The table below lists the ionisation energy, surface energy and minimum direct gap of 9 films that contain calcium, calculated with PBEsol in the unnamed code.

```
crystal,crystal structure,film,ionisation energy (eV),surface energy (J/m²),minimum direct gap (eV)
CsCaBr3(10-10),P6_3/mmc,6.7 Å,6.12,0.07,4.359
Ca2BrCl3(11-20),P-6m2,11.8 Å,6.29,0.12,4.167
CaPbH4(100),Pmn2_1,5.4 Å,3.43,0.51,1.048
CaMg2Sb2(10-11),P-3m1,7.1 Å,4.90,0.77,1.086
Ca4Bi2O(100),I4/mmm,9.4 Å,3.06,0.86,0.241
CaF2(311),fluorite,6.5 Å,8.08,0.89,6.305
CaLi2SiO4(100),I-42m,10.0 Å,6.87,1.03,3.942
Ca2PN3(001),Cmce,11.2 Å,4.25,1.21,2.649
CaSnO3(10-11),R-3,18.2 Å,5.10,1.35,2.231
```

Of the crystals in the table, CaF2(311) has the highest ionisation energy (8.08 eV) and Ca4Bi2O(100) the lowest (3.06 eV). On the whole, the ionisation energy is higher where the minimum direct gap is larger, though the tendency is not strict. CsCaBr3(10-10) and CaLi2SiO4(100) run against this tendency. CsCaBr3(10-10) has the larger minimum direct gap of the two (4.359 eV against 3.942 eV), yet its ionisation energy is lower (6.12 eV against 6.87 eV).